For 11 crystals that contain silver, the density, density of states near the Fermi level, formation energy and mean nearest-neighbour distance given below were calculated with PBEsol, using VASP.

| crystal | structure | density (g/cm³) | DOS within 0.2 eV of the Fermi level (states/eV per atom) | formation energy (eV/atom) | mean nearest-neighbour distance (Å) |
|---|---|---|---|---|---|
| Ni2CuAgPd2 | Amm2 | 9.2 | 1.20 | 0.356 | 2.4265 |
| AgBi3As2Te2 | P-4m2 | 6.7 | 0.35 | 0.153 | 2.8194 |
| MnAgPtPb | F-43m | 13.2 | 0.42 | 0.120 | 2.8464 |
| TiAg3 | P6_3/mmc | 9.3 | 1.05 | 0.107 | 2.8398 |
| AgAu3Se2 | R-3m | 12.0 | 0.43 | 0.097 | 2.6933 |
| CoCu4AgSn2 | R3m | 9.6 | 0.47 | 0.079 | 2.5585 |
| Ga3Ag | Cmmm | 7.7 | 0.36 | 0.011 | 2.8705 |
| InCu2AgAu2 | I4mm | 12.2 | 0.34 | 0.003 | 2.6587 |
| MgAg3 | P6_3/mmc | 8.5 | 0.26 | -0.168 | 2.8724 |
| TiAgPdSi | F-43m | 8.1 | 0.65 | -0.337 | 2.6814 |
| ZnAg2SnO4 | P-3m1 | 6.9 | 0.55 | -0.802 | 2.0657 |

The density does not vary in any consistent way with the formation energy among these crystals. The formation energy is highest for Ni2CuAgPd2, at 0.356 eV/atom, and lowest for ZnAg2SnO4, at -0.802 eV/atom.

The calculations do not indicate which of these crystals can actually be made, and certain of them have been described only in theory.